### Band gap, electron affinity and ionisation energy of films with (001) faces

This table holds calculated values of the band gap, electron affinity and ionisation energy for 17 films with (001) faces. The calculations were done in GPAW at the PBEsol level. All structures had first been relaxed with r2SCAN, and the calculations were then done on those structures.

| crystal | crystal structure | film | band gap (eV) | electron affinity (eV) | ionisation energy (eV) |
|---|---|---|---|---|---|
| AlSiP3(001) | Pnma | 6.1 Å | 1.2 | 3.86 | 5.05 |
| NaBiF6(001) | Fm-3m | 8.6 Å | 3.0 | 6.76 | 9.74 |
| ZnWO4(001) | P2/c | 12.3 Å | 2.6 | 5.15 | 7.72 |
| SiGeO4(001) | P2/c | 9.3 Å | 3.3 | 3.87 | 7.18 |
| HfSnO4(001) | P2_1/m | 13.6 Å | 2.1 | 4.71 | 6.80 |
| PtSbAs(001) | P2_13 | 6.2 Å | 0.3 | 4.61 | 4.91 |
| BaGeO3(001) | P2_12_12_1 | 19.3 Å | 3.3 | 1.81 | 5.15 |
| AgReO4(001) | I4_1/a | 8.5 Å | 1.8 | 5.30 | 7.11 |
| GeO2(001) | P4_12_12 | 5.4 Å | 2.4 | 5.36 | 7.75 |
| MgSiO3(001) | C2/c | 7.4 Å | 3.0 | 2.80 | 5.85 |
| SiO2(001) | P4_12_12 | 5.3 Å | 3.7 | 3.97 | 7.70 |
| InCl(001) | Cmcm | 15.8 Å | 1.5 | 3.45 | 4.98 |
| MgO(001) | – | 8 Å, Mg at the surface | 3.8 | 1.58 | 5.38 |
| AgCl(001) | rock salt | 5.5 Å | 1.3 | 4.56 | 5.82 |
| Ag2CO3(001) | P2_1/m | 4.9 Å | 1.4 | 4.29 | 5.72 |
| AlN(001) | rock salt | 18.2 Å | 3.7 | 1.14 | 4.85 |
| NaI(001) | rock salt | 12.8 Å | 3.7 | 2.40 | 6.08 |

- There is a general tendency for the electron affinity to be larger in crystals whose ionisation energy is higher.
- An exception appears with NaI(001) and PtSbAs(001). The electron affinity of NaI(001) is smaller (2.40 eV, against 4.61 eV for PtSbAs(001)), even though NaI(001) has the higher ionisation energy (6.08 eV, against 4.91 eV).
- Although PtSbAs(001) and AlN(001) share nearly the same ionisation energy, 4.91 eV and 4.85 eV, they differ clearly in electron affinity, which is 4.61 eV for PtSbAs(001) and 1.14 eV for AlN(001).